Gold-doped crystals: computed distance to the site's neighbours and change in volume per atom

The table summarizes the distance to the site's neighbours and change in volume per atom computed for 13 gold-doped crystals, using the SevenNet-l3i5 method as implemented in SevenNet.

```json
[
  {"crystal": "CoPtO2", "crystal structure": "R-3m", "defect": "Au-doped, cell of 28 atoms", "mean distance to neighbours (Å)": 2.091, "change in volume (%)": 1.05},
  {"crystal": "NiF2", "crystal structure": "P4_2/mnm", "defect": "Au-doped, cell of 24 atoms", "mean distance to neighbours (Å)": 2.261, "change in volume (%)": 4.62},
  {"crystal": "Co2NiS4", "crystal structure": "spinel", "defect": "Au-doped, cell of 28 atoms", "mean distance to neighbours (Å)": 2.365, "change in volume (%)": 3.30},
  {"crystal": "InP", "crystal structure": "zinc blende", "defect": "Au-doped, cell of 32 atoms", "mean distance to neighbours (Å)": 2.451, "change in volume (%)": -1.19},
  {"crystal": "MgGeP2", "crystal structure": "I-42d", "defect": "Au-doped, cell of 40 atoms", "mean distance to neighbours (Å)": 2.471, "change in volume (%)": -0.89},
  {"crystal": "Pd2Si", "crystal structure": "Pnma", "defect": "Au-doped, cell of 24 atoms", "mean distance to neighbours (Å)": 2.515, "change in volume (%)": 1.23},
  {"crystal": "ThOs2Si2", "crystal structure": "I4/mmm", "defect": "Au-doped, cell of 25 atoms", "mean distance to neighbours (Å)": 2.556, "change in volume (%)": 0.94},
  {"crystal": "MgVAs2", "crystal structure": "P6_3/mmc", "defect": "Au-doped, cell of 32 atoms", "mean distance to neighbours (Å)": 2.689, "change in volume (%)": 3.29},
  {"crystal": "LiGa2Pd", "crystal structure": "Heusler", "defect": "Au-doped, cell of 32 atoms", "mean distance to neighbours (Å)": 2.752, "change in volume (%)": 1.44},
  {"crystal": "Pd", "crystal structure": "fcc", "defect": "Au-doped, cell of 27 atoms", "mean distance to neighbours (Å)": 2.817, "change in volume (%)": 0.66},
  {"crystal": "Pt2Rh", "crystal structure": "CdI2 type", "defect": "Au-doped, +1.5% biaxial strain in the (0001) plane, cell of 27 atoms", "mean distance to neighbours (Å)": 2.820, "change in volume (%)": 0.21},
  {"crystal": "Zr3Ni3Sb4", "crystal structure": "I-43d", "defect": "Au-doped, cell of 40 atoms", "mean distance to neighbours (Å)": 2.824, "change in volume (%)": 1.97},
  {"crystal": "Li2AgSn", "crystal structure": "F-43m", "defect": "Au-doped, cell of 32 atoms", "mean distance to neighbours (Å)": 2.829, "change in volume (%)": -0.27}
]
```

The changes in volume per atom range from -1.19 % for Au-doped InP to 4.62 % for Au-doped NiF2. The distance to the site's neighbours and the change in volume per atom of the listed crystals do not appear to be correlated in any clear way.